# A table of density and lattice parameter a for crystals of space group Fm-3m that contain oxygen

Here are the density and lattice parameter a I calculated for 10 crystals of space group Fm-3m that contain oxygen, using PET-MAD-S 1.6 as implemented in UPET 0.3.1. The mean atomic mass follows from the formula of each crystal and is not one of the calculated results.

| crystal | density (g/cm³) | mean atomic mass (u) | a (Å) |
|---|---|---|---|
| LiPb2IO6 | 8.3 | 64 | 8.01 |
| Ba2YTaO6 | 7.0 | 64 | 8.46 |
| Ba2NbInO6 | 6.7 | 58 | 8.31 |
| Ba2TiSnO6 | 6.6 | 54 | 8.13 |
| TaAlGe2O6 | 6.6 | 45 | 7.68 |
| Sr2MgWO6 | 6.4 | 48 | 7.91 |
| KTi2BiO6 | 6.2 | 44 | 7.77 |
| Ba2SrSeO6 | 6.1 | 54 | 8.37 |
| Ba2SrSO6 | 6.0 | 49 | 8.17 |
| Sr2ZnMoO6 | 5.8 | 43 | 7.93 |

The lattice parameter a and the mean atomic mass broadly go together here, so that a larger lattice parameter a usually comes with a higher mean atomic mass. An example that does not follow the pattern is Ba2SrSeO6, whose lattice parameter a of 8.37 Å exceeds the 8.01 Å of LiPb2IO6, while the mean atomic mass of Ba2SrSeO6 (54 u) is lower than that of LiPb2IO6 (64 u). No crystal in the table has a lattice parameter a above that of Ba2YTaO6, which is 8.46 Å, or below that of TaAlGe2O6, which is 7.68 Å.